### Maximum gap near the Fermi level, distance to the site's neighbours and change in volume per atom of point defects in crystals that contain tin

Using the unnamed code with r2SCAN, I calculated the maximum gap near the Fermi level, distance to the site's neighbours and change in volume per atom of 19 point defects in crystals that contain tin, as listed below.

```
crystal      crystal structure                      defect  max. gap near the Fermi level (eV)  mean distance to neighbours (Å)  change in volume (%)
SnPb3O6                    R-3  As-doped, cell of 40 atoms                                 0.8                           1.8884                -0.928
Ge2SnO6                   C2/c  Bi-doped, cell of 36 atoms                                 2.0                           2.2466                 1.788
Cs2SnCl6                 Fm-3m  Cr-doped, cell of 36 atoms                                 2.8                           2.3069                -1.548
Ge3Sn                     P3m1   P-doped, cell of 36 atoms                                 0.3                           2.4685                -0.127
SnSiO4                     I-4  Bi-doped, cell of 30 atoms                                 2.0                           2.0929                 6.446
ZnSnP2                   I-42d  Pd-doped, cell of 32 atoms                                 0.7                           2.3401                -2.091
PtSn3SeS7                  R3m   P-doped, cell of 48 atoms                                 0.6                           2.5894                 0.184
SnO2                  P4_2/mnm  Ir-doped, cell of 24 atoms                                 0.4                           2.0155                -1.262
Zn2GeSnAs4                 I-4  Si-doped, cell of 40 atoms                                 0.6                           2.3872                -1.655
ZnAg2SnS4               Pmn2_1  Sb-doped, cell of 32 atoms                                 0.3                           2.7057                 2.317
Si7Ge4Sn                    Cm  Sb-doped, cell of 24 atoms                                 0.3                           2.6425                 1.740
Sn2Pb4Te5Se               P3m1  Au-doped, cell of 36 atoms                                 0.6                           3.1306                -0.972
ZrPtSn            half-Heusler  Pb-doped, cell of 48 atoms                                 1.1                           2.8140                 0.250
ZnSnO3                     R-3  Ge-doped, cell of 40 atoms                                 1.3                           2.2661                 2.071
Hf2SiSnO8                I-4m2  Ge-doped, cell of 48 atoms                                 4.1                           1.7533                 0.773
ZnSnAs2                  I-42d  Se-doped, cell of 32 atoms                                 0.2                           2.6450                 1.170
Ca2SnO4                   Pbam  Sb-doped, cell of 28 atoms                                 2.9                           2.1321                 1.086
Cu2ZnSnS4                I-42m  Pb-doped, cell of 32 atoms                                 0.2                           2.7576                 4.003
ScAuSn            half-Heusler                     12.5% Y                                 0.2                           2.8702                 1.432
```

There was a general tendency for a larger distance to the site's neighbours to go with a smaller maximum gap near the Fermi level. Pb-doped ZrPtSn and P-doped Ge3Sn did not fit this. The distance to the site's neighbours of Pb-doped ZrPtSn was larger (2.8140 Å against 2.4685 Å), but its maximum gap near the Fermi level was larger, 1.1 eV against 0.3 eV. For the 7 crystals that contain oxygen, the maximum gap near the Fermi level averaged 1.9 eV, compared with 0.7 eV for the remaining ones.